### Calculated maximum gap near the Fermi level and change in volume per atom of point defects in crystals that contain carbon

For 11 point defects in crystals that contain carbon, the maximum gap near the Fermi level and change in volume per atom were calculated with PBE using VASP 6.6.1, and the values are given below.

```
crystal    crystal structure                                                             defect  max. gap near the Fermi level (eV)  change in volume (%)
HfTiSi2C4               P3m1                                         Ga-doped, cell of 32 atoms                                0.95                 1.263
HfSi5C6                   Pm                                          N-doped, cell of 24 atoms                                0.99                -0.820
SiC                      R3m                                                            4.17% B                                1.40                -1.388
C                    diamond                                          N-doped, cell of 54 atoms                                3.14                 0.365
SiC7                   P-42m  Ge-doped, −1% biaxial strain in the (001) plane, cell of 32 atoms                                2.42                 0.498
Si2SnC3                 P3m1                                         Al-doped, cell of 24 atoms                                0.79                -3.072
Si3SnC4                  R3m                                         In-doped, cell of 32 atoms                                0.41                -0.200
LiC                     Immm                  6.25% Mg, −1.5% biaxial strain in the (100) plane                                3.07                -0.919
Si4SnC5                 P3m1                                                               5% B                                1.05                 1.015
Si5SnC6                   Cm                                         Al-doped, cell of 48 atoms                                1.38                -1.216
CsY2AsC                 P4mm                      25% Ca, +1% biaxial strain in the (001) plane                                0.61                 0.003
```

For Ga-doped HfTiSi2C4 a change in volume per atom of 1.263 % was obtained, the largest in the set, and for Al-doped Si2SnC3 one of -3.072 %, the smallest. No clear relation between the maximum gap near the Fermi level and the change in volume per atom is seen in this table.